## Crystals that contain mercury and their calculated mean nearest-neighbour distance, Poisson's ratio, bulk modulus and Young's modulus

This table gathers calculated values of the mean nearest-neighbour distance, Poisson's ratio, bulk modulus and Young's modulus for 10 crystals that contain mercury. All of them come from r2SCAN calculations run in the unnamed code.

| crystal | structure | mean nearest-neighbour distance (Å) | Poisson's ratio | bulk modulus (GPa) | Young's modulus (GPa) |
|---|---|---|---|---|---|
| SrHg | CsCl type | 3.436 | 0.2648 | 32.91 | 46.44 |
| HgSe | wurtzite | 2.676 | 0.3775 | 49.73 | 36.56 |
| Hg2TeS | P-4m2 | 2.663 | 0.4176 | 47.61 | 23.53 |
| Ag2HgSnTe3S | Cc | 2.626 | 0.3628 | 42.72 | 35.17 |
| ZnHg4S5 | I-4m2 | 2.502 | 0.3729 | 62.11 | 47.37 |
| Zn3HgSe4 | Cm | 2.480 | 0.3260 | 60.06 | 62.71 |
| ZnHg2S3 | Imm2 | 2.412 | 0.3604 | 64.44 | 53.98 |
| HgF2 | fluorite | 2.402 | 0.4171 | 105.65 | 52.57 |
| ZnHgS2 | P6_3mc | 2.388 | 0.3476 | 65.88 | 60.23 |
| CaMg2Hg3O6 | C2/m | 2.029 | 0.3761 | 94.83 | 70.47 |

The two properties tend to move in opposite directions: where the bulk modulus is higher, the mean nearest-neighbour distance is usually smaller. One exception is HgSe compared with Ag2HgSnTe3S. Although the bulk modulus of HgSe is higher, at 49.73 GPa against 42.72 GPa, its mean nearest-neighbour distance of 2.676 Å is larger than the 2.626 Å of Ag2HgSnTe3S. The largest mean nearest-neighbour distance in this set belongs to SrHg (3.436 Å), and the smallest mean nearest-neighbour distance belongs to CaMg2Hg3O6 (2.029 Å).